Here are the calculated defect formation energy and maximum gap near the Fermi level of 9 point defects in crystals that contain cadmium. Method: PBEsol, run in VASP.

| crystal | crystal structure | defect | defect formation energy (eV) | max. gap near the Fermi level (eV) |
|---|---|---|---|---|
| Cd2TeSe | P-4m2 | Te-on-Se antisite, cell of 32 atoms | 0.3 | 0.455 |
| CdCu2SnSe4 | I-42m | Cd-on-Sn antisite, cell of 32 atoms | 0.5 | 0.310 |
| CdHgS2 | P3m1 | S vacancy (site 5 of 6), cell of 35 atoms | 2.1 | 0.384 |
| Zn3Cd3Te5Se | P3m1 | Te vacancy (site 4 of 5), cell of 35 atoms | 2.1 | 0.344 |
| ZnCd4Te4Se | R3m | Te vacancy (site 1 of 4), cell of 29 atoms | 2.5 | 0.563 |
| Cd4Se3S | Cm | Cd vacancy (site 1 of 4), cell of 31 atoms | 3.4 | 0.772 |
| Zn2Cd3TeS4 | I-4m2 | Cd vacancy (next to 4 S), cell of 29 atoms | 3.4 | 1.144 |
| ZnCdSi2O6 | R3 | Si interstitial, cell of 41 atoms | 6.0 | 1.347 |
| MgCdF4 | P4/mmm | Mg vacancy, cell of 23 atoms | 11.3 | 4.139 |

Crystals with a higher defect formation energy mostly have a larger maximum gap near the Fermi level as well. Not all crystals follow this. The Te vacancy in Zn3Cd3Te5Se has a higher defect formation energy than the Te-on-Se antisite in Cd2TeSe, 2.1 eV against 0.3 eV. Its maximum gap near the Fermi level, 0.344 eV, is still smaller than the 0.455 eV of the Te-on-Se antisite in Cd2TeSe. For the 5 crystals that contain selenium, the maximum gap near the Fermi level averages 0.489 eV. The remaining crystals average 1.754 eV. Across the table, the maximum gap near the Fermi level ranges from 0.310 eV for the Cd-on-Sn antisite in CdCu2SnSe4 to 4.139 eV for the Mg vacancy in MgCdF4.

Each defect is neutral. The energies assume atoms are exchanged with the pure elements.